**How crystals of space group P-3m1 compare in density and volume per atom**

For 10 crystals of space group P-3m1, we calculated the density and volume per atom. The calculations used PBEsol and were carried out in VASP.

```json
[
  {"crystal": "Al3Cu2", "density (g/cm³)": 4.75, "volume per atom (Å³)": 14.55},
  {"crystal": "Mg2BeS3", "density (g/cm³)": 2.74, "volume per atom (Å³)": 15.55},
  {"crystal": "Nb2N", "density (g/cm³)": 8.24, "volume per atom (Å³)": 13.42},
  {"crystal": "Re", "density (g/cm³)": 21.21, "volume per atom (Å³)": 14.58},
  {"crystal": "Co2Si", "density (g/cm³)": 7.84, "volume per atom (Å³)": 10.30},
  {"crystal": "BiTe", "density (g/cm³)": 8.33, "volume per atom (Å³)": 33.54},
  {"crystal": "Ni", "density (g/cm³)": 9.38, "volume per atom (Å³)": 10.39},
  {"crystal": "Au2PtSb2", "density (g/cm³)": 12.81, "volume per atom (Å³)": 21.59},
  {"crystal": "Zn2CdN2", "density (g/cm³)": 7.45, "volume per atom (Å³)": 12.09},
  {"crystal": "Sr2PbSe3", "density (g/cm³)": 5.81, "volume per atom (Å³)": 29.52}
]
```

The density and the volume per atom do not follow each other in any obvious way. A crystal's density is its mean atomic mass divided by its volume per atom. With mass in u and volume in Å³, a factor of 1.6605 converts the result to g/cm³.